**Volume per atom and effective hole mass for a set of crystals of space group P-3m1**

This table gives the volume per atom and effective hole mass for 6 crystals of space group P-3m1. The values come from calculations with HSE06+D3, done in VASP 6.6.1.

| crystal | volume per atom (Å³) | hole mass (mₑ) |
|---|---|---|
| In2TeSe | 33.203 | 0.23 |
| PtSn3S8 | 22.144 | 0.71 |
| HfTiS4 | 21.058 | 0.28 |
| TiAs2O6F2 | 14.254 | 2.03 |
| TiP2O6F2 | 12.907 | 1.83 |
| TiN2O6F2 | 11.032 | 2.00 |

- The volume per atom of In2TeSe is 33.203 Å³, the largest in the table. The volume per atom of TiN2O6F2 is 11.032 Å³, the smallest.
- As a tendency, the effective hole mass is smaller in crystals whose volume per atom is larger. This does not hold for every pair.
- Compare PtSn3S8 with HfTiS4. The volume per atom is larger for PtSn3S8 (22.144 Å³) than for HfTiS4 (21.058 Å³). Still, the effective hole mass of PtSn3S8 is larger, at 0.71 mₑ against 0.28 mₑ.